Using MACE 0.3.16 at the MACE-MPA-0 level, we calculated the maximum zone-centre phonon frequency without LO shift, mean nearest-neighbour distance and formation energy of 9 crystals of four elements. The values are listed below. Note the mean atomic mass column: it comes straight from the formula rather than from the calculations.

| crystal | structure | max. phonon at Γ, no LO shift (cm⁻¹) | mean nearest-neighbour distance (Å) | formation energy (eV/atom) | mean atomic mass (u) |
|---|---|---|---|---|---|
| Sr3GaPO7 | P6_3mc | 1128.6 | 1.8364 | −2.710 | 40 |
| ZrTiGe2O6 | Pmm2 | 814.7 | 1.9695 | −2.334 | 38 |
| TaAg2AsO6 | R-3 | 760.8 | 2.0127 | −1.459 | 57 |
| KRu2BiO6 | P4/mmm | 676.6 | 2.1355 | −1.207 | 55 |
| NaLiMn2Se4 | Pm | 315.1 | 2.4617 | −0.584 | 57 |
| Mn3Ga2Fe3C2 | P-4m2 | 630.3 | 2.0591 | −0.101 | 50 |
| AlSb2AsP2 | I-4m2 | 354.6 | 2.5531 | 0.013 | 68 |
| Cd4Cu4AsP3 | P-43m | 255.1 | 2.6084 | 0.091 | 73 |
| V3Ge2Sn2C3 | P3m1 | 555.1 | 2.0827 | 0.510 | 57 |

There is a general tendency for the mean nearest-neighbour distance to fall as the maximum zone-centre phonon frequency without LO shift rises: a higher maximum zone-centre phonon frequency without LO shift mostly goes with a smaller mean nearest-neighbour distance. Compare KRu2BiO6 with Mn3Ga2Fe3C2: KRu2BiO6 has the higher maximum zone-centre phonon frequency without LO shift (676.6 cm⁻¹ against 630.3 cm⁻¹) but the larger mean nearest-neighbour distance (2.1355 Å against 2.0591 Å). The mean nearest-neighbour distance ranges from 1.8364 Å for Sr3GaPO7 to 2.6084 Å for Cd4Cu4AsP3.